The table below lists the Poisson's ratio, elastic constant C33 and elastic constant C13 of 6 crystals that contain niobium, which I calculated with PET-OMat-S in UPET.

| crystal | structure | Poisson's ratio | C33 (GPa) | C13 (GPa) |
|---|---|---|---|---|
| Nb2W2C3 | I4/mmm | 0.265 | 566.00 | 128 |
| TiNbO4 | I4_1md | 0.321 | 343.62 | 137 |
| Nb3AlRu2 | P4/mmm | 0.331 | 213.26 | 148 |
| NbCo6W | P4/mmm | 0.268 | 333.67 | 169 |
| TaNbMo3 | R3m | 0.337 | 300.24 | 182 |
| TaNbO4 | P-42_1m | 0.351 | 320.08 | 208 |

There was a general tendency for a higher elastic constant C13 to go with a higher Poisson's ratio. NbCo6W and TiNbO4 did not fit this. The elastic constant C13 of NbCo6W was higher (169 GPa against 137 GPa), but its Poisson's ratio was lower, 0.268 against 0.321. The Poisson's ratio ranged from 0.265 for Nb2W2C3 up to 0.351 for TaNbO4.